The values in the table are computed ones: the substitution energy and maximum gap near the Fermi level of 10 fluorine-doped crystals, from LDA runs in VASP 6.6.1.

```
crystal,crystal structure,defect,substitution energy (eV),max. gap near the Fermi level (eV)
WO3,P4/nmm,"F-doped, −0.8% biaxial strain in the (001) plane, cell of 32 atoms",-0.979,0.622
BaSnO3,cubic perovskite,"F-doped, cell of 40 atoms",-0.233,0.807
NbAlO4,Cmmm,"F-doped, cell of 24 atoms",-0.174,1.206
HfSn3O8,C2/m,"F-doped, cell of 24 atoms",0.908,1.718
ZrTi2Pb3O9,Cm,"F-doped, cell of 30 atoms",-0.056,2.236
Rb3TaO8,I-42m,"F-doped, cell of 24 atoms",-1.902,2.663
La3YO6,P3m1,"F-doped, cell of 30 atoms",0.931,3.364
MgSiO3,C2/m,"F-doped, cell of 30 atoms",2.909,3.646
Zr3HfO8,Pmm2,"F-doped, cell of 24 atoms",1.538,3.897
Si2N2O,Cmc2_1,"F-doped, cell of 30 atoms",4.004,3.979
```

Among these crystals, F-doped WO3 has the smallest maximum gap near the Fermi level, 0.622 eV, while F-doped Si2N2O has the largest maximum gap near the Fermi level, 3.979 eV. Most crystals with a higher substitution energy also show a larger maximum gap near the Fermi level, but this holds as a tendency rather than a rule. The tendency does not hold for F-doped NbAlO4 and F-doped Rb3TaO8. The substitution energy of F-doped NbAlO4 is higher, -0.174 eV compared with -1.902 eV, but its maximum gap near the Fermi level, 1.206 eV, is smaller than that of F-doped Rb3TaO8, 2.663 eV. The defect energies are for neutral defects, with atoms exchanged with the pure elements.